Calculations with HSE06@PBE in GPAW gave the minimum direct gap and electron affinity of 10 films that contain oxygen. The table shows the results. These calculations start from structures relaxed beforehand with PBEsol.

| crystal | crystal structure | film | minimum direct gap (eV) | electron affinity (eV) |
|---|---|---|---|---|
| Li2SnO3(100) | Cmc2_1 | 5.0 Å | 4.1 | 3.38 |
| HfO2(100) | – | 9 Å, Hf at the surface | 5.0 | 1.36 |
| MgZn3O4(11-20) | P3m1 | 6.5 Å | 3.6 | 3.85 |
| Ta2ZnO6(001) | C2 | 11.7 Å | 5.8 | 1.74 |
| NbBO4(110) | I4_1/amd | 8.8 Å | 4.8 | 4.33 |
| Sr2InPO6(110) | Fm-3m | 8.2 Å | 1.7 | 4.68 |
| CdO(110) | – | 9 Å, Cd at the surface | 1.4 | 5.45 |
| ZrHfO4(001) | P2/c | 10.6 Å | 5.3 | 1.83 |
| Zn2Te3O8(001) | C2/c | 17.3 Å | 4.8 | 2.21 |
| Li2TaNbO6(11-20) | R-3 | 10.3 Å | 5.1 | 3.13 |

The smallest electron affinity belongs to HfO2(100) (1.36 eV). The largest belongs to CdO(110) (5.45 eV). In most cases, a larger electron affinity comes with a smaller minimum direct gap. ZrHfO4(001) and HfO2(100) go against this trend. ZrHfO4(001) has the larger electron affinity of the two, 1.83 eV against 1.36 eV. Yet its minimum direct gap is larger: 5.3 eV against 5.0 eV.